Table of density and band gap for crystals with the rock-salt structure

Here we give the density and band gap of 10 crystals with the rock-salt structure. The values come from r2SCAN calculations in the unnamed plane-wave code.

```
crystal,density (g/cm³),band gap (eV)
LiF,2.71,10.3
NaF,2.88,7.3
KF,2.57,6.9
CdS,5.91,0.8
ZnS,4.99,0.1
CoH,7.96,0.0
LiOs,13.88,0.0
InP,5.84,0.0
EuS,6.03,0.0
FeO,6.15,0.0
```

Crystals with a larger band gap mostly have a lower density. There are exceptions. Among the departures from this tendency is LiF. Its band gap of 10.3 eV exceeds the 6.9 eV of KF, whereas its density (2.71 g/cm³) is higher than the 2.57 g/cm³ found for KF.